### Crystals that contain zinc and their mean nearest-neighbour distance, density of states near the Fermi level and formation energy

This table covers mean nearest-neighbour distance, density of states near the Fermi level and formation energy for 9 crystals that contain zinc. The numbers come from calculations. They were run in VASP 6.6.1 with PBE. The mean atomic mass is not a calculated result. It follows from the formula.

```json
[
  {"crystal": "Zn4CdTe4Se", "structure": "P4mm", "mean nearest-neighbour distance (Å)": 2.8145, "DOS within 0.2 eV of the Fermi level (states/eV per atom)": 0.35, "mean atomic mass (u)": 96.33, "formation energy (eV/atom)": 0.00},
  {"crystal": "Mg2Zn", "structure": "I4/mmm", "mean nearest-neighbour distance (Å)": 2.8681, "DOS within 0.2 eV of the Fermi level (states/eV per atom)": 0.33, "mean atomic mass (u)": 38.00, "formation energy (eV/atom)": -0.05},
  {"crystal": "YNbZnPt", "structure": "Pm", "mean nearest-neighbour distance (Å)": 2.6991, "DOS within 0.2 eV of the Fermi level (states/eV per atom)": 0.90, "mean atomic mass (u)": 110.57, "formation energy (eV/atom)": -0.37},
  {"crystal": "Li2Zn", "structure": "R3m", "mean nearest-neighbour distance (Å)": 2.8137, "DOS within 0.2 eV of the Fermi level (states/eV per atom)": 0.39, "mean atomic mass (u)": 26.42, "formation energy (eV/atom)": -0.06},
  {"crystal": "ZnAu", "structure": "NiAs type", "mean nearest-neighbour distance (Å)": 2.6971, "DOS within 0.2 eV of the Fermi level (states/eV per atom)": 0.26, "mean atomic mass (u)": 131.18, "formation energy (eV/atom)": -0.16},
  {"crystal": "ZnN2", "structure": "I4/mmm", "mean nearest-neighbour distance (Å)": 1.3831, "DOS within 0.2 eV of the Fermi level (states/eV per atom)": 0.53, "mean atomic mass (u)": 31.13, "formation energy (eV/atom)": 1.05},
  {"crystal": "Mg2Zn", "structure": "C2/c", "mean nearest-neighbour distance (Å)": 2.9185, "DOS within 0.2 eV of the Fermi level (states/eV per atom)": 0.31, "mean atomic mass (u)": 38.00, "formation energy (eV/atom)": -0.03},
  {"crystal": "ZnAl4", "structure": "R-3m", "mean nearest-neighbour distance (Å)": 2.8216, "DOS within 0.2 eV of the Fermi level (states/eV per atom)": 0.38, "mean atomic mass (u)": 34.66, "formation energy (eV/atom)": 0.00},
  {"crystal": "ZnCd2Ag4Pd", "structure": "R-3m", "mean nearest-neighbour distance (Å)": 2.8062, "DOS within 0.2 eV of the Fermi level (states/eV per atom)": 0.28, "mean atomic mass (u)": 103.51, "formation energy (eV/atom)": -0.07}
]
```

ZnN2 has the highest formation energy in the table, at 1.05 eV/atom. YNbZnPt has the lowest, at -0.37 eV/atom. There is an inverse trend here. Where the mean atomic mass is higher, the formation energy is mostly lower. An exception is Zn4CdTe4Se compared with Li2Zn. Its mean atomic mass is higher: 96.33 u versus 26.42 u. Its formation energy is higher: 0.00 eV/atom versus -0.06 eV/atom.